The table below gives the substitution energy and distance to the site's neighbours for 8 point defects in crystals that contain copper. All numbers come from MACE-MPA-0 calculations run in MACE 0.3.16.

```
crystal,crystal structure,defect,substitution energy (eV),mean distance to neighbours (Å)
VCu3S4,P-43m,"Sn-doped, cell of 32 atoms",3.78,2.42
ZnCu2GeSe4,I-42m,"Sb-doped, cell of 32 atoms",0.82,2.70
Co2Cu,P-3m1,"Ni-doped, cell of 27 atoms",-0.07,2.51
Ba2CuHgS4,P4/mmm,"Se-doped, cell of 32 atoms",-0.08,2.47
TlCu2Te2,I4/mmm,"Cd-doped, cell of 25 atoms",-0.20,2.93
Ti2CuS4,spinel,"Zr-doped, cell of 28 atoms",-0.50,2.57
CuAgHgGeTe4,I-4,"Na-doped, cell of 40 atoms",-1.01,3.05
ScInCu2,Heusler,"Pt-doped, cell of 32 atoms",-1.31,2.82
```

Of all crystals in the table, Sn-doped VCu3S4 has the highest substitution energy, at 3.78 eV. Pt-doped ScInCu2 has the lowest substitution energy, at -1.31 eV. When the distance to the site's neighbours is larger, the substitution energy is usually lower. Comparing Sb-doped ZnCu2GeSe4 and Se-doped Ba2CuHgS4 shows an exception. The distance to the site's neighbours is larger for Sb-doped ZnCu2GeSe4 (2.70 Å) than for Se-doped Ba2CuHgS4 (2.47 Å). The substitution energy, however, is higher for Sb-doped ZnCu2GeSe4 (0.82 eV) than for Se-doped Ba2CuHgS4 (-0.08 eV). Two conditions apply to the defects. They are neutral. Their energies are taken relative to the pure elements, with which atoms are exchanged.